For 10 crystals that contain oxygen, the static permittivity, refractive index and minimum optical phonon frequency were calculated with r2SCAN+D3(BJ), using the unnamed code. The values are collected below.

| crystal | static relative permittivity | long-wavelength refractive index | min. optical phonon at Γ (cm⁻¹) |
|---|---|---|---|
| CaMgC2O6 (R-3) | 7.42 | 1.6 | 151.8 |
| CaCdC2O6 (R-3) | 9.22 | 1.7 | 89.7 |
| Ca2SiO4 (I4/mmm) | 14.19 | 1.9 | 206.7 |
| Sr2SiO4 (I4/mmm) | 16.03 | 1.9 | 151.7 |
| HfSiO4 (I4_1/amd) | 11.46 | 1.9 | 139.7 |
| GeO2 (rutile) | 12.60 | 2.0 | 164.3 |
| InGaZnO4 (R3m) | 10.39 | 2.0 | 89.9 |
| La2O3 (P-3m1) | 24.86 | 2.1 | 104.1 |
| ZrO2 (P4_2/nmc) | 49.16 | 2.3 | 114.2 |
| TiO2 (I4_1/amd) | 44.73 | 2.5 | 143.4 |

The static permittivity and the refractive index tend to go together. A higher static permittivity usually comes with a higher refractive index. One case against the tendency: Ca2SiO4 has a static permittivity of 14.19 and InGaZnO4 one of 10.39, but the refractive index of Ca2SiO4 (1.9) is lower than that of InGaZnO4 (2.0). The mean refractive index is 1.7 for the 3 crystals that contain calcium and 2.1 for those that do not. No crystal here has a refractive index above that of TiO2, which is 2.5, and none has one below that of CaMgC2O6, which is 1.6.